# Calculated surface energy, work function, band gap and mean nearest-neighbour distance of films that contain phosphorus

For 12 films that contain phosphorus we calculated the surface energy, work function, band gap and mean nearest-neighbour distance with PBE, using the unnamed code. The results are collected in the table below.

| crystal | crystal structure | film | surface energy (J/m²) | work function (eV) | band gap (eV) | mean nearest-neighbour distance (Å) |
|---|---|---|---|---|---|---|
| In2SbP(11-20) | R-3m | 4.0 Å | 0.36 | 4.6 | 0.00 | 2.6373 |
| Sr2SnBiP2(110) | P4mm | 9.4 Å | 0.36 | 3.6 | 0.00 | 2.6977 |
| TaNbP2(010) | Imm2 | 5.0 Å | 2.71 | 4.7 | 0.00 | 2.4611 |
| Sr4In2PN(010) | Amm2 | 7.9 Å | 0.55 | 2.9 | 0.00 | 2.7142 |
| Li2AuP(0001) | P6_3/mmc | 7.8 Å | 0.39 | 1.8 | 0.00 | 2.5145 |
| Ta2AsP(100) | Imm2 | 5.1 Å | 2.41 | 4.7 | 0.00 | 2.4941 |
| CoWP(001) | Pnma | 10.1 Å | 2.40 | 4.3 | 0.00 | 2.2588 |
| GdPd2P2(100) | I4/mmm | 8.2 Å | 1.13 | 4.0 | 0.00 | 2.4515 |
| Al2AsP(11-20) | R-3m | 12.7 Å | 0.76 | 4.7 | 0.00 | 2.5025 |
| Ru2SbP(100) | Pmn2_1 | 9.4 Å | 1.15 | 4.7 | 0.00 | 2.4032 |
| Nb4PC2S(11-20) | P-6m2 | 5.0 Å | 2.05 | 4.0 | 0.00 | 2.2379 |
| AlIn2SbP2(100) | I4mm | 7.4 Å | 0.32 | 4.9 | 0.00 | 2.5249 |

Of the crystals considered, Sr4In2PN(010) has the largest mean nearest-neighbour distance, at 2.7142 Å, whereas Nb4PC2S(11-20), at 2.2379 Å, has the smallest. The surface energy broadly decreases as the mean nearest-neighbour distance increases across the table.

This tendency is not without exceptions. TaNbP2(010) has a larger mean nearest-neighbour distance than Nb4PC2S(11-20) (2.4611 Å against 2.2379 Å), yet its surface energy is higher (2.71 J/m² against 2.05 J/m²). A further exception is Sr4In2PN(010): its mean nearest-neighbour distance of 2.7142 Å is larger than that of AlIn2SbP2(100) (2.5249 Å), yet its surface energy, 0.55 J/m², is higher than the 0.32 J/m² found for AlIn2SbP2(100). A similar mean nearest-neighbour distance does not imply a similar surface energy: TaNbP2(010) and GdPd2P2(100), at 2.4611 Å and 2.4515 Å, have surface energies of 2.71 J/m² and 1.13 J/m² respectively.